The electron affinity and minimum direct gap of films with (110) faces

This table gives 6 films with (110) faces and their electron affinity and minimum direct gap. All values come from PBEsol+D3 calculations run in SIESTA 5.4.2. Structure relaxation was done earlier, with PBE.

| crystal | crystal structure | film | electron affinity (eV) | minimum direct gap (eV) |
|---|---|---|---|---|
| AlN(110) | zinc blende | 7.8 Å | 3.237 | 2.51 |
| SiC(110) | zinc blende | 6.2 Å, H-capped | 2.745 | 2.38 |
| Ga2InP3(110) | Cmc2_1 | 3.9 Å | 3.476 | 2.29 |
| AlSb(110) | zinc blende | 13.2 Å | 4.045 | 1.24 |
| AlAs(110) | zinc blende | 10.1 Å | 4.505 | 1.24 |
| InP(110) | zinc blende | 12.6 Å | 4.074 | 1.07 |

Crystals with a larger minimum direct gap mostly have a smaller electron affinity. The tendency does not hold for AlN(110) and SiC(110). The minimum direct gap of AlN(110) is larger: 2.51 eV against 2.38 eV. But its electron affinity is larger: 3.237 eV against 2.745 eV. The minimum direct gap of AlN(110) is 2.51 eV. This is the largest value in the table. The minimum direct gap of InP(110) is the smallest, at 1.07 eV.